Calculations with LDA, performed in GPAW, provide the density of states near the Fermi level and work function of the 7 films that contain germanium tabulated below.

```
crystal          crystal structure                              film  DOS within 0.2 eV of the Fermi level (states/eV per atom)  work function (eV)
Ni4PdSi2Ge(100)                  –            9 Å, Pd at the surface                                                       0.49                5.10
PtIrGe2(010)                Pmn2_1                            11.0 Å                                                       0.50                5.09
Ni4Si3Ge(100)                    –           10 Å, Ge at the surface                                                       0.42                4.92
Ti2Si2GeSn(010)                  –            8 Å, Sn at the surface                                                       0.66                4.70
Ni4Si2GeSn(100)                  –            9 Å, Sn at the surface                                                       0.34                4.55
Ge2Sn2H(0001)                    –  14 Å, H-capped, H at the surface                                                       0.02                4.44
TiSiGe(010)                   Fdd2                             8.5 Å                                                       0.85                4.06
```

Knowledge of the work function of a crystal in this table gives little indication of its density of states near the Fermi level. The density of states near the Fermi level ranges from 0.02 states/eV per atom for Ge2Sn2H(0001) to 0.85 states/eV per atom for TiSiGe(010). For the rest of the table the mean density of states near the Fermi level is 0.56 states/eV per atom, whereas for the 3 crystals that contain tin it is 0.34 states/eV per atom.